The following 18 crystals that contain mercury are shown with volume per atom, density and formation energy. The calculations used PET-MAD-S 1.6 and were run in UPET. The mean atomic mass is not a calculated result. It follows from the formula.

| crystal | volume per atom (Å³) | density (g/cm³) | formation energy (eV/atom) | mean atomic mass (u) |
|---|---|---|---|---|
| CdHgPb3Se5 (Imm2) | 35.331 | 6.248 | −0.44 | 133 |
| Be3Hg2SeS4 (R3m) | 19.004 | 5.552 | −0.65 | 64 |
| Zn2Cd2HgSe5 (P3m1) | 26.534 | 5.952 | −0.68 | 95 |
| MgZnCdHgTe4 (Aem2) | 33.051 | 5.734 | −0.62 | 114 |
| Hg2Sn2Te3S (Pmmm) | 28.426 | 7.692 | −0.20 | 132 |
| Cd4HgTe5 (I-4) | 35.257 | 6.067 | −0.51 | 129 |
| Hg3Pb2Te5 (I-4m2) | 40.033 | 6.861 | −0.23 | 165 |
| Hg3Te2Se (P-3m1) | 26.879 | 9.637 | −0.07 | 156 |
| Ag2HgSiTe4 (I-42m) | 31.690 | 6.254 | −0.14 | 119 |
| Hg3Se2S (Imm2) | 28.533 | 7.680 | −0.25 | 132 |
| ZnHg2Te3 (Imm2) | 32.953 | 7.133 | −0.34 | 142 |
| Au2HgSnTe2S2 (Fmm2) | 28.457 | 7.531 | −0.10 | 129 |
| Mg4Zn2CdHgS8 (Cm) | 22.581 | 3.665 | −1.21 | 50 |
| Hg3Pb3Te4Se2 (P3m1) | 38.907 | 6.728 | −0.30 | 158 |
| HgTe (rock salt) | 28.414 | 9.590 | −0.06 | 164 |
| Hg4TeSe2S (Pm) | 30.218 | 7.693 | −0.22 | 140 |
| Hg2PH (R3m) | 20.501 | 8.771 | 0.49 | 108 |
| Hg2Ge (antifluorite) | 24.848 | 10.555 | 0.33 | 158 |

- Crystals with a higher density mostly have a higher formation energy too.
- One exception is Hg3Se2S against Ag2HgSiTe4. Hg3Se2S has the higher density (7.680 g/cm³ against 6.254 g/cm³), but its formation energy is lower: −0.25 eV/atom against −0.14 eV/atom.
- Hg4TeSe2S and Au2HgSnTe2S2 break the tendency too. Hg4TeSe2S has the higher density, 7.693 g/cm³ against 7.531 g/cm³. Yet its formation energy is lower: −0.22 eV/atom against −0.10 eV/atom.
- The 5 crystals that contain cadmium have a mean formation energy of −0.69 eV/atom. The rest average −0.13 eV/atom.
- Hg2PH has the highest formation energy in the table, 0.49 eV/atom. Mg4Zn2CdHgS8 has the lowest formation energy, −1.21 eV/atom.